### Calculated band gap, minimum optical phonon frequency and Young's modulus for crystals that contain magnesium

For 14 crystals that contain magnesium, the band gap, minimum optical phonon frequency and Young's modulus were calculated at the PBEsol level using Quantum ESPRESSO 7.5. The results are collected in the following table.

```
crystal            structure  band gap (eV)  min. optical phonon at Γ (cm⁻¹)  Young's modulus (GPa)
Mg3Pd             Cu3Au type          0.000                            122.0                   81.4
Mg2AgSb              Heusler          0.000                             65.5                   58.0
MgZnAg2              Heusler          0.000                            100.8                   77.0
MgCdHgTe3               P3m1          0.272                             21.5                   35.3
MgZnCd2O4               P3m1          0.310                             37.1                   70.3
BaMg2Sb2               P-3m1          0.805                             70.1                   63.7
MgBeSe2                 R-3m          0.921                             79.5                  102.6
Mg2GaAgSe4             I-42m          1.328                             42.3                   44.0
MgSiAs2               Pna2_1          1.341                             55.9                   69.6
MgZnSe2                  R3m          1.562                             50.2                   53.0
MgTiN2                 I-42d          2.229                            261.4                  156.2
MgSe               NiAs type          2.355                            125.2                   89.4
MgScGaO4                 R3m          3.254                            120.4                  179.1
KMgF3       cubic perovskite          7.122                            143.7                  116.2
```

In general, the higher the minimum optical phonon frequency, the higher the Young's modulus, although the trend is not strict. An exception: Mg2AgSb has a higher minimum optical phonon frequency than MgZnCd2O4 (65.5 cm⁻¹ and 37.1 cm⁻¹), but the Young's modulus of Mg2AgSb, 58.0 GPa, is lower than that of MgZnCd2O4, 70.3 GPa. A further exception is Mg3Pd. Its minimum optical phonon frequency is higher than that of MgBeSe2 (122.0 cm⁻¹ against 79.5 cm⁻¹), yet its Young's modulus is lower (81.4 GPa against 102.6 GPa). Reading down the Young's modulus column, the highest value is that of MgScGaO4, 179.1 GPa, and the lowest value is that of MgCdHgTe3, 35.3 GPa.